Computed volume per atom and Debye temperature for crystals that contain manganese

I calculated the volume per atom and Debye temperature of 8 crystals that contain manganese with MACE-MPA-0, using MACE, and collect the results in the table below.

| crystal | structure | volume per atom (Å³) | elastic Debye temperature (K) |
|---|---|---|---|
| MnCoB2 | P2_1/m | 7.833 | 751.95 |
| VMnSi4 | C2/m | 12.043 | 703.61 |
| VMn2Al | Heusler | 12.167 | 530.81 |
| MnFeNi6 | P4/mmm | 11.291 | 505.65 |
| Mn2CoNi | P4/mmm | 12.269 | 471.78 |
| MnRh | CsCl type | 14.152 | 399.21 |
| Mn2GaCdNi4 | R-3m | 13.097 | 310.89 |
| NaMn2InTe4 | I-42m | 35.703 | 136.89 |

Crystals with a larger volume per atom tend to have a lower Debye temperature, although the trend is not strict. The trend breaks down for VMnSi4 relative to MnFeNi6. Its volume per atom is larger, at 12.043 Å³ against 11.291 Å³, but its Debye temperature is higher, at 703.61 K against 505.65 K. I find the largest volume per atom for NaMn2InTe4 (35.703 Å³) and the smallest volume per atom for MnCoB2 (7.833 Å³).